### Calculated minimum optical phonon frequency, density and formation energy of crystals that contain boron

We calculate the minimum optical phonon frequency, density and formation energy of 13 crystals that contain boron with LDA in VASP 6.6.1, and the following table reports the results.

```
crystal    structure  min. optical phonon at Γ (cm⁻¹)  density (g/cm³)  formation energy (eV/atom)
AlBN2           P3m1                            306.3              3.4                      −1.298
B2PN             R3m                            293.5              3.2                      −0.451
AlBAsN           R3m                            153.5              4.3                      −0.725
LiBS2           P3m1                            122.7              2.4                      −0.664
GaBSbP          P3m1                             75.5              5.2                      −0.019
CuBSe2          P3m1                             67.0              5.8                       0.082
B6Sb5P          P3m1                             59.4              5.9                       0.325
LaLu3B         Pm-3m                             52.7              9.3                       0.036
Al2InBSb4         Pm                             30.4              5.2                       0.123
InBAsN         P-6m2                            −64.8              5.0                       0.406
LaTi3B         Pm-3m                           −105.7              5.7                       0.088
B6Sb5N          P3m1                           −312.8              6.0                       0.550
Sc2BN3         P-3m1                           −515.3              4.4                      −1.139
```

The density and the formation energy largely move together: where the density is higher, the formation energy is usually higher too. Compare LaLu3B with InBAsN. The density of LaLu3B is higher (9.3 g/cm³ against 5.0 g/cm³), while its formation energy is lower (0.036 eV/atom against 0.406 eV/atom). If we separate the 4 crystals that contain antimony from the rest, their mean formation energy is 0.245 eV/atom, against −0.407 eV/atom for the remainder. B6Sb5N shows the highest formation energy in the table (0.550 eV/atom), while AlBN2 shows the lowest (−1.298 eV/atom).

LDA usually gives volumes slightly smaller than measured, and so densities slightly too high. Whenever a phonon frequency in the table is negative, it represents an imaginary frequency, and the structure in question is not stable in this form.